# Calculated outward shift of the neighbours, maximum shift of a host atom, maximum gap near the Fermi level and defect formation energy for point defects in crystals that contain aluminium

The table lists outward shift of the neighbours, maximum shift of a host atom, maximum gap near the Fermi level and defect formation energy for 12 point defects in crystals that contain aluminium, calculated with PBEsol in VASP.

| crystal | crystal structure | defect | mean outward shift of neighbours (Å) | max. shift of a host atom (Å) | max. gap near the Fermi level (eV) | defect formation energy (eV) |
|---|---|---|---|---|---|---|
| AlGaInAs3 | P3m1 | Al-on-Ga antisite, cell of 24 atoms | 0.00 | 0.01 | 0.286 | -0.261 |
| AlGaIn2P4 | P3m1 | Al-on-In antisite (site 1 of 2), cell of 32 atoms | -0.13 | 0.14 | 0.855 | -0.838 |
| Al4Sb3As | Cm | Sb-on-As antisite, cell of 32 atoms | 0.15 | 0.16 | 0.914 | 0.519 |
| Sc2AlGaS6 | R3 | Ga-on-Sc antisite (site 1 of 2), cell of 30 atoms | -0.07 | 0.08 | 1.252 | 3.383 |
| Al4GaAs5 | I-4 | Ga-on-Al antisite, cell of 30 atoms | 0.00 | 0.00 | 1.342 | 0.254 |
| Al2CdS4 | spinel | S vacancy, cell of 27 atoms | -0.22 | 1.20 | 1.385 | 2.932 |
| AlInCu2O4 | R-3m | O vacancy (next to 1 Cu), cell of 31 atoms | -0.24 | 0.24 | 1.420 | 3.727 |
| AlGa2P3 | I-4m2 | Ga-on-Al antisite, cell of 30 atoms | -0.01 | 0.01 | 1.484 | 0.328 |
| ZnAl2O4 | spinel | O vacancy, cell of 27 atoms | -0.09 | 0.46 | 2.508 | 5.894 |
| GaAlN2 | P3m1 | Al-on-Ga antisite (site 2 of 2), cell of 32 atoms | -0.04 | 0.05 | 2.859 | -1.792 |
| Al2GaN3 | P3m1 | Al-on-Ga antisite (site 1 of 2), cell of 48 atoms | -0.04 | 0.05 | 3.208 | -1.815 |
| AlBN2 | P3m1 | B vacancy, −1.6% biaxial strain in the (0001) plane, cell of 35 atoms | 0.27 | 0.37 | 3.515 | 6.999 |

There is a general tendency for a higher defect formation energy to go with a larger maximum shift of a host atom. A departure from this pattern is seen for the Ga-on-Al antisite in Al4GaAs5 and the Al-on-Ga antisite in Al2GaN3. Their defect formation energies are 0.254 eV and -1.815 eV, so the Ga-on-Al antisite in Al4GaAs5 has the higher defect formation energy, but the maximum shifts of a host atom are 0.00 Å and 0.05 Å, so the maximum shift of a host atom of the Ga-on-Al antisite in Al4GaAs5 is smaller. In defect formation energy, the table spans from the Al-on-Ga antisite in Al2GaN3, at -1.815 eV, up to the B vacancy in AlBN2, at 6.999 eV. Separating the table into crystals that contain gallium and those that do not gives mean defect formation energies of -0.106 eV for the 7 in the first group and 4.014 eV for the rest.

The defects are neutral, and their energies are for atoms exchanged with the pure elements.